## Overview of electron affinity, minimum direct gap and ionisation energy in films that contain oxygen

This table collects calculated electron affinity, minimum direct gap and ionisation energy for 10 films that contain oxygen, obtained with HSE06@PBE in GPAW 26.7.0. A prior relaxation with PBE provided the crystal structures for these calculations.

| crystal | crystal structure | film | electron affinity (eV) | minimum direct gap (eV) | ionisation energy (eV) |
|---|---|---|---|---|---|
| CaSeO3(110) | Pnma | 7.8 Å | 1.499 | 5.675 | 7.073 |
| ZrO2(001) | I4_1/amd | 10.8 Å | 2.061 | 5.229 | 7.148 |
| Sr2SO(11-20) | R-3m | 5.9 Å | 2.131 | 2.527 | 4.659 |
| ZrSiO4(100) | I-4m2 | 5.6 Å | 2.155 | 5.206 | 7.149 |
| YTaO4(100) | I-4m2 | 8.0 Å | 2.385 | 5.825 | 7.791 |
| TaNO(001) | P2_1/c | 5.2 Å | 4.037 | 3.119 | 7.109 |
| ZnO(001) | rock salt | 10.8 Å | 4.266 | 3.405 | 6.595 |
| CdSO4(100) | Pmn2_1 | 13.2 Å | 4.395 | 4.915 | 8.984 |
| HfGeO4(010) | Cmmm | 13.4 Å | 5.665 | 3.034 | 8.699 |
| ZnSnO3(001) | C2/m | 18.0 Å | 6.285 | 2.706 | 8.991 |

Most crystals with a higher ionisation energy also show a larger electron affinity, although the pattern is not strict. Against this tendency, ZrO2(001) combines a higher ionisation energy than ZnO(001) (7.148 eV against 6.595 eV) with an electron affinity that is smaller (2.061 eV against 4.266 eV). With 7.073 eV and 7.109 eV, the ionisation energy of CaSeO3(110) and TaNO(001) is almost equal. Their electron affinity differs clearly, 1.499 eV for CaSeO3(110) and 4.037 eV for TaNO(001). Of all entries, ZnSnO3(001) has the largest electron affinity, 6.285 eV, and CaSeO3(110) the smallest, 1.499 eV.